Computed with PBEsol (Quantum ESPRESSO): maximum atomic spin moments for 13 crystals that contain iron. Only the mean atomic mass is not a calculated value. It follows from the formula.

```
crystal     structure  mean atomic mass (u)  max. spin moment of an atom (μB)
Ba2FeTeO6       Fm-3m                    55                             3.538
ZrFeF6          Fm-3m                    33                             3.445
Fe2AsO5      I4_1/amd                    33                             3.524
FeTe        rock salt                    92                             2.658
V2FeSi        Heusler                    46                             2.013
CaLa2FeO6         R-3                    47                             1.619
GaFeO3            R3c                    35                             3.735
Fe3NiSi         P2_13                    51                             2.206
Fe5Si3       P6_3/mcm                    45                             1.734
Fe3NiB4          Imm2                    34                             1.332
FeCu          WC type                    60                             2.346
Li3Fe3TeO8       R-3m                    30                             3.547
Fe6CoPt        P4/mmm                    74                             2.750
```

The maximum atomic spin moment ranges from 1.332 μB for Fe3NiB4 to 3.735 μB for GaFeO3. I see no consistent link between the maximum atomic spin moment and the mean atomic mass in these data. The 5 crystals that contain oxygen have a mean maximum atomic spin moment of 3.193 μB, the others 2.310 μB.